The table lists 16 crystals that contain manganese with their degree of spin polarisation near the Fermi level, maximum atomic spin moment and density of states near the Fermi level, all calculated with LDA in FLEUR. The crystal structures were relaxed beforehand with PBEsol, a different method from the one used for these values.

```
crystal      structure  degree of spin polarisation (%)  max. spin moment of an atom (μB)  DOS within 0.2 eV of the Fermi level (states/eV per atom)
MnFe4Co3         Im-3m                             2.73                               2.5                                                        1.0
MnSi          P6_3/mmc                             0.39                               1.6                                                        1.0
LuScMn2O6        P-3m1                            30.73                               3.1                                                        0.1
MnFeW4B4          P4/m                             8.19                               1.4                                                        0.6
MnAu         CsCl type                            54.51                               3.7                                                        0.7
HfMnCo            Imma                             7.88                               0.4                                                        1.3
RbMnSb          P4/nmm                            17.40                               3.6                                                        0.8
Mg3Mn       Cu3Au type                            52.85                               3.2                                                        0.8
MnMoB2           I-4m2                             7.56                               1.6                                                        0.4
MnOsSn        P6_3/mmc                            21.82                               2.8                                                        0.8
MnFe2Co           P2/m                             5.39                               2.0                                                        1.6
MnW2B2          P4/mbm                            25.71                               1.5                                                        0.6
MnNiTe2          P-3m1                            10.87                               3.2                                                        0.7
MnFePd6         P4/mmm                             3.90                               3.7                                                        0.8
MnB2            P6/mmm                             2.35                               1.6                                                        0.3
MnCoPd3Pt3       P-4m2                            34.37                               3.6                                                        1.4
```

There is no clear connection here between the degree of spin polarisation near the Fermi level and the density of states near the Fermi level. The highest density of states near the Fermi level in the set belongs to MnFe2Co at 1.6 states/eV per atom, the lowest to LuScMn2O6 at 0.1 states/eV per atom. Taking only the 4 crystals that contain cobalt, the mean density of states near the Fermi level comes to 1.3 states/eV per atom, against 0.6 states/eV per atom for the remaining ones.